For 12 crystals with the wurtzite structure the table gives lattice parameter c and Young's modulus, each value calculated at the GFN1-xTB level with tblite.

| crystal | c (Å) | Young's modulus (GPa) |
|---|---|---|
| BN | 4.21 | 827 |
| BP | 5.34 | 321 |
| BAs | 5.50 | 310 |
| GeC | 5.40 | 267 |
| BeSe | 5.98 | 165 |
| BeTe | 6.45 | 145 |
| SiGe | 6.65 | 97 |
| AlP | 6.44 | 93 |
| AlAs | 6.49 | 72 |
| CuI | 7.20 | 48 |
| CuCl | 6.40 | 35 |
| CuBr | 6.75 | 32 |

Of all the crystals here, the Young's modulus is highest for BN (827 GPa) and lowest for CuBr (32 GPa). Looking across the table, a higher Young's modulus tends to come with a smaller lattice parameter c. An exception is SiGe: its Young's modulus is higher than that of CuCl (97 GPa against 35 GPa), yet its lattice parameter c is larger (6.65 Å against 6.40 Å). For CuCl 35 GPa, CuBr 32 GPa, CuI 48 GPa, where one element moves down a group and nothing else changes, the Young's modulus is not monotonic. Averaged over the 3 crystals that contain boron, the Young's modulus is 486 GPa. For the remaining ones it is 106 GPa.